The numbers below are calculated, not measured: gap between filled and empty levels and defect formation energy for 12 point defects in crystals that contain boron, obtained with PBEsol in Quantum ESPRESSO.

| crystal | crystal structure | defect | gap between filled and empty levels (eV) | defect formation energy (eV) |
|---|---|---|---|---|
| B2PN | P3m1 | P-on-N antisite, cell of 36 atoms | 0.14 | 0.43 |
| BaAl2B2O7 | R32 | O vacancy (2-fold site), cell of 47 atoms | 3.50 | 5.46 |
| Al2In2BAs5 | Cm | As-on-Al antisite (site 2 of 2), cell of 30 atoms | 0.07 | 2.11 |
| BN | wurtzite | N vacancy, +1.5% biaxial strain in the (0001) plane, cell of 35 atoms | 0.00 | 5.45 |
| Al2BP3 | I-4m2 | P interstitial, cell of 31 atoms | 0.00 | 0.33 |
| MgTiB2O6 | R-3 | Ti-on-Mg antisite, cell of 40 atoms | 0.00 | 0.91 |
| Al5BN6 | R3 | B interstitial, cell of 49 atoms | 0.83 | 4.78 |
| CuBS2 | I-42d | B-on-Cu antisite, cell of 32 atoms | 0.00 | 4.07 |
| CsBe2BO3F2 | R32 | Cs interstitial, cell of 37 atoms | 1.25 | 2.57 |
| GaInB2N4 | I-4 | In-on-B antisite (site 2 of 2), cell of 32 atoms | 2.15 | 5.41 |
| NbBO4 | I4_1/amd | Nb vacancy, cell of 35 atoms | 0.00 | 17.40 |
| Li3BS3 | Pnma | S vacancy (site 2 of 2), cell of 27 atoms | 1.37 | 3.92 |

If you compare the gap between filled and empty levels column with the defect formation energy column, there is no clear pattern between them in this set.